Listed below are the formation energy, mean nearest-neighbour distance and lattice parameter c of 16 crystals with the wurtzite structure. None of the values is taken from experiment: each was calculated with SevenNet-l3i5, with SevenNet used for the runs.

| crystal | formation energy (eV/atom) | mean nearest-neighbour distance (Å) | c (Å) |
|---|---|---|---|
| CdTe | −0.4701 | 2.868 | 7.666 |
| ZnTe | −0.4761 | 2.680 | 7.178 |
| GeSn | 0.0086 | 2.665 | 7.109 |
| CuF | −0.9916 | 1.927 | 6.911 |
| ZnSe | −0.7086 | 2.486 | 6.675 |
| GaAs | −0.3352 | 2.486 | 6.656 |
| GaP | −0.4135 | 2.383 | 6.387 |
| ZnS | −0.8102 | 2.360 | 6.315 |
| CuCl | −0.4161 | 2.328 | 6.261 |
| NbN | −0.7298 | 1.995 | 6.073 |
| SnC | 0.7418 | 2.191 | 5.851 |
| CdO | −1.0130 | 2.229 | 5.820 |
| BP | −0.4203 | 1.964 | 5.309 |
| ZnO | −1.4397 | 2.003 | 5.303 |
| MgO | −2.6221 | 1.994 | 5.105 |
| SiC | −0.2666 | 1.892 | 5.069 |

On the whole, a larger lattice parameter c is accompanied by a larger mean nearest-neighbour distance, though some exceptions occur. An exception to this is found in CuF and CdO. The lattice parameter c of CuF is larger (6.911 Å against 5.820 Å), yet its mean nearest-neighbour distance is smaller, at 1.927 Å compared with 2.229 Å.